The table below lists the density, formation energy and minimum direct gap of 16 crystals of space group R3, calculated with PBE in VASP 6.6.1. The mean atomic mass is determined by the formula and does not depend on the calculations.

| crystal | mean atomic mass (u) | density (g/cm³) | formation energy (eV/atom) | minimum direct gap (eV) |
|---|---|---|---|---|
| NaLiNbVS6 | 36.6 | 2.627 | −0.91 | 0.8 |
| NiSbO3 | 45.7 | 6.351 | −1.03 | 0.8 |
| NaLiNb2S6 | 40.8 | 3.231 | −0.90 | 1.1 |
| CrAg6SiO8 | 53.5 | 5.854 | −1.01 | 1.1 |
| Cd2WGeO6 | 57.7 | 7.174 | −1.47 | 1.5 |
| Al2InP3 | 43.6 | 3.213 | −0.48 | 1.8 |
| MgZnSn2O6 | 42.3 | 5.952 | −1.80 | 2.0 |
| NbAgWO6 | 53.4 | 6.615 | −2.00 | 2.1 |
| Li5AuCl6 | 37.0 | 2.811 | −1.53 | 2.7 |
| ScInBi2O6 | 67.4 | 7.686 | −1.87 | 3.2 |
| MgHf2CdO6 | 59.0 | 7.821 | −2.86 | 3.6 |
| YSc3O6 | 32.0 | 4.223 | −3.53 | 4.4 |
| Na3TaH6O7 | 21.6 | 3.469 | −1.63 | 4.6 |
| YScAl2O6 | 28.4 | 4.340 | −3.21 | 4.7 |
| Y3ScO6 | 40.8 | 4.840 | −3.54 | 4.7 |
| LuYAl2O6 | 41.4 | 6.622 | −3.27 | 5.3 |

If the crystals are compared in pairs, the one with the higher density usually also has the higher mean atomic mass. YScAl2O6 and Al2InP3 go against this tendency. The density is higher for YScAl2O6 (4.340 g/cm³) than for Al2InP3 (3.213 g/cm³), whereas the mean atomic mass of YScAl2O6, 28.4 u, is lower than that of Al2InP3, 43.6 u. Al2InP3 is less dense than YScAl2O6 even though its atoms are heavier. The reason is its larger volume per atom, 22.541 Å³ against 10.860 Å³, since density is simply mean atomic mass divided by volume per atom. Another pair that breaks the pattern is LuYAl2O6 and CrAg6SiO8. Although LuYAl2O6 has the higher density, at 6.622 g/cm³ compared with 5.854 g/cm³, its mean atomic mass of 41.4 u is lower than that of CrAg6SiO8, which is 53.5 u. Although the atoms of CrAg6SiO8 are heavier, it is the less dense of the two because they take up more room: a volume per atom of 15.163 Å³ against 10.377 Å³ for LuYAl2O6. Since density is the mean atomic mass divided by the volume per atom, this accounts for the difference. At the top of the range for density is MgHf2CdO6, with 7.821 g/cm³. At the bottom is NaLiNbVS6, with 2.627 g/cm³. The mean density is 5.912 g/cm³ among the 12 crystals that contain oxygen and 2.970 g/cm³ among the remainder. Some of the crystals considered here are hypothetical, and calculations of this sort do not reveal which of them could be made.